### Crystals of space group P-6m2 and their band gaps

Using GPAW at the r2SCAN+D3(BJ) level, we obtain the band gaps for 12 crystals of space group P-6m2. The table below summarizes them. Before these calculations, we relax the crystal structures with r2SCAN. We derive the mean atomic mass from the formula alone, not from the calculations.

| crystal | band gap (eV) | mean atomic mass (u) |
|---|---|---|
| BaBi | 0.000 | 173.2 |
| SnPb | 0.000 | 163.0 |
| InAg3Au3Sn | 0.000 | 143.5 |
| In2Ag3Au3 | 0.000 | 143.0 |
| BaSb | 0.350 | 129.5 |
| BaAs | 0.516 | 106.1 |
| BaP | 0.706 | 84.2 |
| Ag2SnPbO4 | 0.429 | 75.7 |
| Al2SbAs | 0.000 | 62.7 |
| CsCdHCO3 | 1.210 | 43.8 |
| RbCdHCO3 | 1.600 | 37.0 |
| KCdHCO3 | 1.991 | 30.4 |

The mean atomic mass and the band gap largely run against each other: where the mean atomic mass is higher, the band gap is usually smaller. BaSb and Al2SbAs depart from the trend. With a mean atomic mass of 129.5 u, BaSb exceeds Al2SbAs (62.7 u), yet the band gap of BaSb, 0.350 eV, is larger than that of Al2SbAs, 0.000 eV.

For the 3 crystals that contain cadmium, the band gap averages 1.600 eV. The remaining crystals average 0.222 eV. We see a steady fall in the band gap when a single element moves down its group: KCdHCO3 1.991 eV, RbCdHCO3 1.600 eV, CsCdHCO3 1.210 eV.

Calculations of this kind do not show whether all of these crystals can be made. Some of them exist only on paper.